# Crystals that contain tin: minimum direct gaps

I calculated the minimum direct gaps for 9 crystals that contain tin with HSE06@PBE, using GPAW, and put the results in the table below. The atomic positions and cells were relaxed with PBEsol first, and the calculations here were run on those structures. The values for mean atomic mass follow from the formula alone and weren't calculated.

```
crystal           mean atomic mass (u)  minimum direct gap (eV)
OsSnTe (Pmn2_1)                  145.5                      1.2
Sn2PbO3 (P2_1/m)                  82.1                      2.1
GeSn3O8 (Cmmm)                    46.4                      2.7
Sn2OF5 (C2/m)                     43.6                      3.6
SiSn3O8 (Immm)                    42.7                      3.3
GeSnO4 (C2/m)                     42.6                      4.0
SiGe3Sn2N8 (Pm)                   42.5                      2.8
Si2SnPbO8 (Pmmm)                  42.5                      2.6
SiGeSn2O8 (C2)                    38.8                      4.4
```

Broadly, the crystals with a higher mean atomic mass are the ones with a smaller minimum direct gap, though there are exceptions. One exception is Sn2OF5 compared with Si2SnPbO8: the mean atomic mass of Sn2OF5 is higher (43.6 u against 42.5 u), but its minimum direct gap is larger, at 3.6 eV against 2.6 eV.